Mean nearest-neighbour distance and density of crystals of space group P2/m

The values in the following table are the mean nearest-neighbour distance and density of 15 crystals of space group P2/m. I obtained them from PBEsol calculations carried out in VASP. The mean atomic mass in the table is not a result of the calculations. It follows directly from the formula.

| crystal | mean nearest-neighbour distance (Å) | mean atomic mass (u) | density (g/cm³) |
|---|---|---|---|
| SrHf5 | 3.036 | 163.3 | 11.28 |
| ZrHfO | 2.278 | 95.2 | 10.32 |
| Cu5Ag3 | 2.608 | 80.2 | 9.87 |
| Ti2CoMo | 2.542 | 62.7 | 7.45 |
| AlGaAg2O4 | 1.972 | 47.1 | 6.83 |
| LiGa2Ag | 2.732 | 63.6 | 6.72 |
| HfSi2SnO8 | 1.843 | 40.1 | 6.64 |
| MgZn2CdO4 | 2.153 | 41.4 | 6.52 |
| NiPdIrRuSi8 | 2.388 | 56.9 | 6.43 |
| Ge3SnO8 | 1.911 | 38.7 | 6.37 |
| Al8CoNi4Pt | 2.417 | 50.3 | 6.30 |
| Ti3VAl6Ni2 | 2.543 | 39.5 | 4.63 |
| YSc7N8 | 2.238 | 32.2 | 4.62 |
| AlSbP2Cl2 | 2.374 | 46.9 | 3.55 |
| Si5C | 2.078 | 25.4 | 2.58 |

A higher mean atomic mass mostly goes with a larger mean nearest-neighbour distance in this table. ZrHfO has a higher mean atomic mass than Ti3VAl6Ni2 (95.2 u against 39.5 u), yet its mean nearest-neighbour distance is smaller: 2.278 Å against 2.543 Å. No crystal here exceeds the mean nearest-neighbour distance of SrHf5, which is 3.036 Å, and none falls below that of HfSi2SnO8, which is 1.843 Å.